Volume per atom and density of crystals of three elements

Below are volume per atom and density for 11 crystals of three elements. They come from calculations with PET-OMat-S, carried out in UPET. The mean atomic masses were worked out from the formulas alone.

```
crystal,structure,volume per atom (Å³),density (g/cm³),mean atomic mass (u)
Zn3CdTe4,Cm,31.15,5.46,102.37
Cd5HgSe6,P3m1,30.06,5.69,103.04
SrAlGa,P-6m2,27.12,3.76,61.44
Si2Ge3Pb,Cm,25.17,5.29,80.21
Zn2CdSb2,P-3m1,24.97,6.47,97.34
BaNi2As2,C2/m,20.42,6.58,80.91
ZrHfS4,Pc,20.10,5.48,66.33
ScHgC2,P4/nmm,16.47,6.80,67.39
VGaCo2,Pm-3m,12.12,8.17,59.63
ZrNbN2,Imma,11.56,7.62,53.04
TaVN2,P4/mmm,9.98,10.81,64.98
```

There is a tendency for the density to go down as the volume per atom goes up, with some exceptions. Zn3CdTe4 and SrAlGa go against this tendency. Zn3CdTe4 has the larger volume per atom (31.15 Å³ against 27.12 Å³), yet its density is higher (5.46 g/cm³ against 3.76 g/cm³). Although the atoms of Zn3CdTe4 take up more room than those of SrAlGa, Zn3CdTe4 has the higher density. This comes entirely from the mean atomic mass, which is 102.37 u for Zn3CdTe4 and 61.44 u for SrAlGa. Density is that mass divided by the volume per atom, so the heavier atoms more than make up for the extra volume. TaVN2 has the highest density here, at 10.81 g/cm³, and SrAlGa the lowest, at 3.76 g/cm³.